Table of density and volume per atom for crystals that contain gallium

In this exercise we look at 10 crystals that contain gallium. Their density and volume per atom were calculated with PBEsol, using VASP 6.6.1, and are listed in the table. The mean atomic mass is not a result of the calculations. It follows directly from the formula.

| crystal | structure | density (g/cm³) | mean atomic mass (u) | volume per atom (Å³) |
|---|---|---|---|---|
| GaTlTeSe | P4/mbm | 7.267 | 120.2 | 27.46 |
| GaW4Se8 | F-43m | 9.198 | 110.5 | 19.95 |
| Ga2InSbAs2 | P3m1 | 5.485 | 87.6 | 26.53 |
| Al3Ga4InAs8 | R3m | 4.757 | 67.1 | 23.43 |
| MgGa2SiAs4 | I-4 | 4.419 | 61.4 | 23.09 |
| VGaGeC | R3m | 5.631 | 51.3 | 15.13 |
| ScGaCdC2 | P-4m2 | 5.373 | 50.2 | 15.52 |
| AlGa7P8 | P3m1 | 3.932 | 47.7 | 20.14 |
| Al5Ga5As2C6 | P3m1 | 4.679 | 39.2 | 13.91 |
| Al3GaS6 | Cm | 3.064 | 34.3 | 18.59 |

In most cases, a crystal with a larger volume per atom also has a higher mean atomic mass. Compare Al3Ga4InAs8 with GaW4Se8. The volume per atom of Al3Ga4InAs8 is larger (23.43 Å³ against 19.95 Å³), while its mean atomic mass is lower (67.1 u against 110.5 u). Another case to look at is AlGa7P8 compared with VGaGeC. Although AlGa7P8 has the larger volume per atom of the two, at 20.14 Å³ against 15.13 Å³, its mean atomic mass is lower: 47.7 u for AlGa7P8, 51.3 u for VGaGeC. Of all the crystals listed, GaTlTeSe has the largest volume per atom (27.46 Å³) and Al5Ga5As2C6 the smallest (13.91 Å³). Similar volume per atom does not mean similar mean atomic mass. For GaW4Se8 and AlGa7P8 the volume per atom is 19.95 Å³ and 20.14 Å³, the mean atomic mass 110.5 u and 47.7 u.